Crystals that contain oxygen: maximum zone-centre phonon frequency without LO shift and density

Calculated maximum zone-centre phonon frequency without LO shift and density are given for 15 crystals that contain oxygen. The calculations used MACE-MPA-0 and were run in MACE. Mean atomic masses follow from the formula of each crystal and are not results of the calculations.

```
crystal              mean atomic mass (u)  max. phonon at Γ, no LO shift (cm⁻¹)  density (g/cm³)
Zn4Bi2O (I4/mmm)                     99.4                                382.42             8.46
La4Se3O3 (P2/m)                      84.1                                351.56             6.03
Hf2TiPb3O9 (P4/mmm)                  78.0                                775.05             9.38
CeAsO (P4/nmm)                       77.0                                345.81             7.23
Ba4MgO5 (I4/m)                       65.4                                343.96             5.57
IrRuO4 (Cmmm)                        59.5                                633.35             8.97
LuGaO3 (I4/mcm)                      58.5                                763.02             8.88
RbLaCuO3 (Imm2)                      56.0                                503.83             5.82
Zn2InPO2 (I4/mmm)                    51.4                                454.91             5.70
SrSnO3 (I4/mcm)                      50.9                                714.08             6.16
BaCaNb2O6 (Fm-3m)                    45.9                                680.73             5.55
ZrTeH2O6 (R-3)                       31.7                               1248.98             5.47
YGe3H3O6 (R3m)                       31.2                               3640.16             3.35
YScAl2O6 (Imm2)                      28.4                                738.85             4.67
Mg2Al3GaO8 (Cm)                      23.4                                780.44             3.76
```

There is a tendency for the mean atomic mass to be lower in crystals whose maximum zone-centre phonon frequency without LO shift is higher, with some exceptions. Hf2TiPb3O9 and Zn2InPO2 do not follow this tendency. Hf2TiPb3O9 has the higher maximum zone-centre phonon frequency without LO shift (775.05 cm⁻¹ against 454.91 cm⁻¹), but its mean atomic mass (78.0 u) is higher than that of Zn2InPO2 (51.4 u). Another case: with maximum zone-centre phonon frequency without LO shift values of 382.42 cm⁻¹ for Zn4Bi2O and 343.96 cm⁻¹ for Ba4MgO5, Zn4Bi2O has the higher maximum zone-centre phonon frequency without LO shift, while its mean atomic mass of 99.4 u is higher than the value of 65.4 u found for Ba4MgO5.